Values of density of states near the Fermi level, work function and mean nearest-neighbour distance for 10 films that contain sulfur are given below. They were computed with GPAW 26.7.0 using PBEsol.

```json
[
  {"crystal": "Pt2Se3S(010)", "crystal structure": "Cm", "film": "7.4 Å", "DOS within 0.2 eV of the Fermi level (states/eV per atom)": 0.6, "work function (eV)": 5.31, "mean nearest-neighbour distance (Å)": 2.380},
  {"crystal": "Au3TeS2(10-10)", "crystal structure": "–", "film": "10 Å, Te at the surface", "DOS within 0.2 eV of the Fermi level (states/eV per atom)": 0.9, "work function (eV)": 5.09, "mean nearest-neighbour distance (Å)": 2.419},
  {"crystal": "LiTiS2(10-10)", "crystal structure": "P-3m1", "film": "8.8 Å", "DOS within 0.2 eV of the Fermi level (states/eV per atom)": 0.4, "work function (eV)": 4.77, "mean nearest-neighbour distance (Å)": 2.398},
  {"crystal": "Nb2GeS(010)", "crystal structure": "Imm2", "film": "3.5 Å", "DOS within 0.2 eV of the Fermi level (states/eV per atom)": 0.9, "work function (eV)": 4.66, "mean nearest-neighbour distance (Å)": 2.419},
  {"crystal": "Ta2S2O3(010)", "crystal structure": "–", "film": "13 Å, S at the surface", "DOS within 0.2 eV of the Fermi level (states/eV per atom)": 0.3, "work function (eV)": 4.26, "mean nearest-neighbour distance (Å)": 2.026},
  {"crystal": "NbS(11-20)", "crystal structure": "WC type", "film": "9.8 Å", "DOS within 0.2 eV of the Fermi level (states/eV per atom)": 0.8, "work function (eV)": 4.16, "mean nearest-neighbour distance (Å)": 2.473},
  {"crystal": "TiS(11-20)", "crystal structure": "WC type", "film": "11.3 Å", "DOS within 0.2 eV of the Fermi level (states/eV per atom)": 0.8, "work function (eV)": 3.62, "mean nearest-neighbour distance (Å)": 2.423},
  {"crystal": "Nb5Se2S2(001)", "crystal structure": "C2/m", "film": "13.8 Å", "DOS within 0.2 eV of the Fermi level (states/eV per atom)": 0.6, "work function (eV)": 3.59, "mean nearest-neighbour distance (Å)": 2.528},
  {"crystal": "Sc3Pb2S5(110)", "crystal structure": "–", "film": "9 Å, Pb at the surface", "DOS within 0.2 eV of the Fermi level (states/eV per atom)": 0.4, "work function (eV)": 3.11, "mean nearest-neighbour distance (Å)": 2.593},
  {"crystal": "La2Sc3S5(110)", "crystal structure": "–", "film": "9 Å, La at the surface", "DOS within 0.2 eV of the Fermi level (states/eV per atom)": 0.7, "work function (eV)": 2.59, "mean nearest-neighbour distance (Å)": 2.571}
]
```

The largest value of work function belongs to Pt2Se3S(010) (5.31 eV), the smallest to La2Sc3S5(110) (2.59 eV). Mean nearest-neighbour distance and work function tend to move in opposite directions across the table. Au3TeS2(10-10) and Ta2S2O3(010) do not follow this tendency. The mean nearest-neighbour distance of Au3TeS2(10-10) is larger (2.419 Å vs. 2.026 Å), yet its work function is larger than that of Ta2S2O3(010) (5.09 eV vs. 4.26 eV). Au3TeS2(10-10) and TiS(11-20) have nearly the same mean nearest-neighbour distance (2.419 Å and 2.423 Å) but clearly different work function (5.09 eV and 3.62 eV).